We ran WC calculations in GPAW on 9 crystals of space group Pmm2, and the table shows the resulting band gaps. The crystal structures used here had been relaxed beforehand with r2SCAN. While the other values are calculated, the mean atomic mass is read off from the composition given by the formula.

| crystal | band gap (eV) | mean atomic mass (u) |
|---|---|---|
| InCuAgAu | 0.000 | 120.8 |
| AlIn5As5P | 0.000 | 83.9 |
| AlIn5As2P4 | 0.422 | 72.9 |
| Ba2HgGeO5 | 0.000 | 69.8 |
| GaBSbAs | 0.000 | 69.3 |
| TiSnPb2O6 | 2.146 | 67.7 |
| AlIn5P6 | 0.774 | 65.6 |
| BaZr2SnO6 | 2.710 | 53.4 |
| ZrTiSn2O6 | 1.416 | 47.3 |

Sorting the table by band gap shows the mean atomic mass mostly falling, so crystals with a larger band gap usually have a lower mean atomic mass. One exception to this is AlIn5As2P4, which has a larger band gap than GaBSbAs (0.422 eV against 0.000 eV), yet its mean atomic mass of 72.9 u is higher than the 69.3 u of GaBSbAs. Taken as a group, the 3 crystals that contain tin have a mean band gap of 2.091 eV, the others one of 0.199 eV.